# Tabulated density and lattice parameter a of crystals of space group P-43m

This memo reports the density and lattice parameter a of 8 crystals of space group P-43m. All values were calculated with TM using VASP 6.6.1.

\begin{tabular}{lrr}
\hline
crystal & density (g/cm³) & a (Å) \\
\hline
Ca4H7F & 1.97 & 5.3944 \\
Si4Ge3C & 4.00 & 5.2163 \\
Mg3BeTe4 & 4.09 & 6.2199 \\
MgCd3S4 & 4.16 & 5.8027 \\
Mg3ZnTe4 & 4.23 & 6.3360 \\
Mg3CdTe4 & 4.32 & 6.4425 \\
Mg3HgTe4 & 4.86 & 6.4471 \\
Zn3PbTe4 & 5.90 & 6.3600 \\
\hline
\end{tabular}

The density ranges from 1.97 g/cm³ for Ca4H7F to 5.90 g/cm³ for Zn3PbTe4. A tendency is apparent: where the lattice parameter a is larger, the density is usually higher as well.

This does not hold for Ca4H7F and Si4Ge3C. The lattice parameter a is 5.3944 Å for Ca4H7F and 5.2163 Å for Si4Ge3C, whereas the density is 1.97 g/cm³ for Ca4H7F and 4.00 g/cm³ for Si4Ge3C, so that the density of Ca4H7F is lower. Separating the 5 crystals that contain tellurium from the rest gives mean densities of 4.68 g/cm³ and 3.38 g/cm³, respectively.